## Survey of band gap, ionisation energy and electron affinity in films with (11-20) faces

This table collects the band gap, ionisation energy and electron affinity of 8 films with (11-20) faces. The values come from r2SCAN+D3(BJ) calculations carried out in the unnamed plane-wave code. The structures used here are those obtained by relaxation with PBE.

<table>
<tr><th>crystal</th><th>crystal structure</th><th>film</th><th>band gap (eV)</th><th>ionisation energy (eV)</th><th>electron affinity (eV)</th></tr>
<tr><td>Zn3CdO4(11-20)</td><td>P3m1</td><td>6.7 Å</td><td>1.443</td><td>6.120</td><td>4.68</td></tr>
<tr><td>ZnHg4S5(11-20)</td><td>R3m</td><td>6.2 Å</td><td>1.330</td><td>5.937</td><td>4.61</td></tr>
<tr><td>GaInAsN(11-20)</td><td>R3m</td><td>5.6 Å</td><td>0.298</td><td>4.897</td><td>4.60</td></tr>
<tr><td>AlGaIn2N4(11-20)</td><td>P3m1</td><td>8.4 Å</td><td>1.097</td><td>5.503</td><td>4.41</td></tr>
<tr><td>Ga4SbAsP2(11-20)</td><td>R3m</td><td>10.2 Å</td><td>0.917</td><td>5.063</td><td>4.15</td></tr>
<tr><td>In4CdAs4S(11-20)</td><td>R3m</td><td>8.7 Å</td><td>1.168</td><td>5.293</td><td>4.12</td></tr>
<tr><td>Zn2Cd2Te3Se(11-20)</td><td>R3m</td><td>11.1 Å</td><td>1.673</td><td>5.581</td><td>3.91</td></tr>
<tr><td>GdYSb2(11-20)</td><td>R-3m</td><td>4.4 Å</td><td>0.738</td><td>4.512</td><td>3.77</td></tr>
</table>

- Crystals with a larger band gap tend to have a higher ionisation energy as well.
- In4CdAs4S(11-20) and AlGaIn2N4(11-20) depart from this. In4CdAs4S(11-20) has the larger band gap (1.168 eV against 1.097 eV), yet its ionisation energy is lower (5.293 eV against 5.503 eV).
- For the 3 entries that contain zinc, the mean band gap comes to 1.482 eV. For the rest it is 0.844 eV.